# Formation energy, volume per atom and density across crystals of space group I-4m2

We look at 7 crystals of space group I-4m2. Their formation energy, volume per atom and density were calculated with rev-vdW-DF2. The code was CP2K. Unlike the other columns, the mean atomic mass is not computed. The formula gives it.

| crystal | formation energy (eV/atom) | volume per atom (Å³) | density (g/cm³) | mean atomic mass (u) |
|---|---|---|---|---|
| Si3Ge5Sn2 | 0.0859 | 25.05 | 4.539 | 68.48 |
| CsNaPdI2Br4 | -1.1277 | 34.01 | 4.534 | 92.86 |
| AlGa2As2N | -0.2204 | 19.11 | 4.783 | 55.05 |
| Al2GaAsN2 | -0.6107 | 14.56 | 4.308 | 37.77 |
| ScGeSbSe4 | -0.6633 | 25.63 | 5.139 | 79.32 |
| Hf2Si3Ge5 | 0.3250 | 24.75 | 5.396 | 80.44 |
| Si3Ge5Pb2 | 0.2006 | 26.22 | 5.458 | 86.18 |

CsNaPdI2Br4 has the largest volume per atom, at 34.01 Å³. Al2GaAsN2 has the smallest, at 14.56 Å³. Crystals with a higher mean atomic mass mostly have a larger volume per atom as well. Compare Hf2Si3Ge5 with Si3Ge5Sn2. Hf2Si3Ge5 has the higher mean atomic mass: 80.44 u against 68.48 u. Its volume per atom is smaller, though: 24.75 Å³ against 25.05 Å³.